The table lists the density of states near the Fermi level, surface energy and mean nearest-neighbour distance of 12 films with (10-10) faces. All values were calculated with PBEsol in Quantum ESPRESSO.

| crystal | crystal structure | film | DOS within 0.2 eV of the Fermi level (states/eV per atom) | surface energy (J/m²) | mean nearest-neighbour distance (Å) |
|---|---|---|---|---|---|
| PdTe(10-10) | NiAs type | 10.8 Å | 0.5 | 0.59 | 2.7441 |
| CoCu3Sn4(10-10) | P-3m1 | 10.4 Å | 0.6 | 1.13 | 2.5488 |
| Y2In(10-10) | P6_3/mmc | 4.6 Å | 1.2 | 1.22 | 3.0927 |
| NbMoAs2(10-10) | P-3m1 | 5.8 Å | 0.9 | 1.47 | 2.5684 |
| AuPd(10-10) | R-3m | 4.1 Å | 1.0 | 1.60 | 2.7010 |
| ZrOs2(10-10) | P6_3/mmc | 13.4 Å | 1.1 | 3.07 | 2.6459 |
| TiNbC2(10-10) | R-3m | 3.6 Å | 0.4 | 3.14 | 2.0453 |
| VMoC2(10-10) | R-3m | 4.3 Å | 0.6 | 3.29 | 1.9509 |
| Nb2C(10-10) | CdI2 type | 10.8 Å | 0.7 | 3.35 | 2.1449 |
| RuRe(10-10) | R-3m | 6.3 Å | 1.0 | 3.43 | 2.5814 |
| Zr2CN(10-10) | R-3m | 5.7 Å | 0.6 | 3.44 | 2.0950 |
| V2C(10-10) | CdI2 type | 5.0 Å | 1.3 | 3.63 | 1.9591 |

In most cases, where the mean nearest-neighbour distance is larger, the surface energy is lower. Compare AuPd(10-10) and CoCu3Sn4(10-10). AuPd(10-10) has the larger mean nearest-neighbour distance, 2.7010 Å against 2.5488 Å. Its surface energy, 1.60 J/m², is still higher than the 1.13 J/m² of CoCu3Sn4(10-10). Likewise, RuRe(10-10) does not follow the tendency when set against TiNbC2(10-10). Its mean nearest-neighbour distance is 2.5814 Å, while TiNbC2(10-10) has 2.0453 Å. So RuRe(10-10) has the larger mean nearest-neighbour distance. Its surface energy of 3.43 J/m² is still higher than the 3.14 J/m² of TiNbC2(10-10). CoCu3Sn4(10-10) and RuRe(10-10) nearly match in mean nearest-neighbour distance (2.5488 Å, 2.5814 Å). In surface energy they are well apart (1.13 J/m², 3.43 J/m²). The mean nearest-neighbour distance spans from 1.9509 Å for VMoC2(10-10) to 3.0927 Å for Y2In(10-10).